In this round I calculated band gaps for 13 crystals that contain magnesium using VASP with TPSS, and I list the values here. All structures were relaxed beforehand with PBEsol, and I kept them fixed for the calculations reported here. The mean atomic mass in the table is not a calculated result. It follows directly from the formula of each crystal.

| crystal | structure | band gap (eV) | mean atomic mass (u) |
|---|---|---|---|
| MgTiO3 | R-3 | 3.7 | 24.0 |
| MgZrAl4N6 | Cm | 3.4 | 25.6 |
| Mg2ZnO3 | P-3m1 | 3.2 | 27.0 |
| Mg8Se3S5 | P3m1 | 2.9 | 37.0 |
| Mg2ZrTiO6 | Pmm2 | 2.8 | 28.4 |
| MgCd5S6 | P3m1 | 1.6 | 64.9 |
| MgZnCo4O8 | F-43m | 1.1 | 32.4 |
| Mg3HgTe2S2 | Cm | 1.0 | 74.1 |
| MgTiS3 | R-3 | 0.9 | 33.7 |
| KMgAs | P6_3mc | 0.5 | 46.1 |
| Mg2ZnHgTe2S2 | Cm | 0.4 | 79.2 |
| MgCdTe2 | P4/mmm | 0.0 | 98.0 |
| BaMg2Pb2 | P4/nmm | 0.0 | 120.1 |

- On the whole, a smaller band gap is mostly found in the crystals whose mean atomic mass is higher.
- The trend fails for MgCd5S6 and MgTiS3. MgCd5S6 leads in mean atomic mass, 64.9 u to 33.7 u, and yet its band gap of 1.6 eV is larger than the 0.9 eV of MgTiS3.
- For the 3 entries that contain tellurium, I get a mean band gap of 0.5 eV. The other crystals give a mean of 2.0 eV.